# Calculation results for single layers that contain oxygen, band gap, effective electron mass, effective hole mass and mean nearest-neighbour distance

The table covers 7 single layers that contain oxygen. Its columns give the band gap, effective electron mass, effective hole mass and mean nearest-neighbour distance. Every value comes from a calculation with LAK in VASP 6.6.1.

```
crystal  band gap (eV)  electron mass (mₑ)  hole mass (mₑ)  mean nearest-neighbour distance (Å)
CdSn3O4           1.41                 2.8            5.20                                2.185
W3MoO8            1.31                 0.4            0.79                                2.042
MoO3              2.64                 0.8            1.23                                1.760
SrBiO2F           1.91                 0.2            0.52                                2.279
AlGaO3            2.11                 0.4            4.87                                1.829
MgSn3O4           2.75                 1.5            7.58                                2.098
AlInO3            1.16                 0.5            4.93                                1.979
```

Crystals with a larger effective hole mass mostly have a larger effective electron mass as well. Check AlGaO3 and MoO3 for yourself. AlGaO3 has the larger effective hole mass (4.87 mₑ, against 1.23 mₑ for MoO3), yet its effective electron mass (0.4 mₑ) is smaller than that of MoO3 (0.8 mₑ). The effective electron mass is largest for CdSn3O4 and smallest for SrBiO2F. The values are 2.8 mₑ and 0.2 mₑ.